This table covers 6 crystals that contain aluminium. Their median optical transition energies were obtained from calculations with r2SCAN (shifted to the DSH gap) in VASP. The column for mean atomic mass reflects only the formula of each crystal, not any calculated property.

```
crystal          structure  median optical transition energy (eV)  mean atomic mass (u)
Al2TeS2             I4_1md                                    7.3                    49
AlGaTeS2              Pmm2                                    7.1                    58
YAlO3     cubic perovskite                                   11.8                    33
LaAlO3    cubic perovskite                                   11.6                    43
LaYAl2O6            P4/mmm                                   11.6                    38
AlGaTeS2              Imm2                                    7.1                    58
```

As the median optical transition energy increases, the mean atomic mass tends to decrease. The mean median optical transition energy is 7.2 eV for the 3 crystals that contain sulfur and 11.7 eV for all other crystals in the table.